## Data set of surface energy and ionisation energy for films with (11-20) faces

The table below contains 7 films with (11-20) faces. For each of them it gives the surface energy and ionisation energy, which were calculated with r2SCAN using the unnamed plane-wave code.

```
crystal,crystal structure,film,surface energy (J/m²),ionisation energy (eV)
Zn3HgS4(11-20),P3m1,9.6 Å,0.371,6.099
AlInSbAs(11-20),P3m1,17.3 Å,0.534,5.054
In4AsP3(11-20),R3m,10.5 Å,0.673,5.316
Ga2In2AsN3(11-20),R3m,5.3 Å,0.999,5.142
Mg2ZnCdO4(11-20),P3m1,5.0 Å,1.206,5.698
AmRbO2F2(11-20),R-3m,8.5 Å,0.381,3.913
Ga4InP5(11-20),R3m,7.8 Å,0.802,5.579
```

In this table, the ionisation energy and the surface energy show no clear relation to each other. The surface energy ranges from 0.371 J/m² for Zn3HgS4(11-20) to 1.206 J/m² for Mg2ZnCdO4(11-20).